Results for crystals of two elements: volumes per atom

Calculated values of volumes per atom follow for 12 crystals of two elements. Method: revPBE+D4. Program: the unnamed code. The mean atomic mass comes from the formula, not from the calculations.

| crystal | volume per atom (Å³) | mean atomic mass (u) |
|---|---|---|
| PbO2 (fluorite) | 12.9 | 79.7 |
| BAs (zinc blende) | 13.2 | 42.9 |
| MoP (WC type) | 13.9 | 63.5 |
| BaS (rock salt) | 32.7 | 84.7 |
| FeO (rock salt) | 9.8 | 35.9 |
| ZrN (rock salt) | 11.8 | 52.6 |
| YSb (rock salt) | 28.9 | 105.3 |
| BiTe (rock salt) | 32.7 | 168.3 |
| ZrB2 (P6/mmm) | 9.9 | 37.6 |
| SnS (zinc blende) | 33.6 | 75.4 |
| FePt (P4/mmm) | 13.6 | 125.5 |
| SiC (zinc blende) | 10.2 | 20.0 |

As a rule, though with exceptions, a crystal with a larger volume per atom here also has a higher mean atomic mass. One exception: SnS has a larger volume per atom than FePt, 33.6 Å³ against 13.6 Å³, but a lower mean atomic mass, 75.4 u against 125.5 u. The volume per atom ranges from 9.8 Å³ for FeO to 33.6 Å³ for SnS.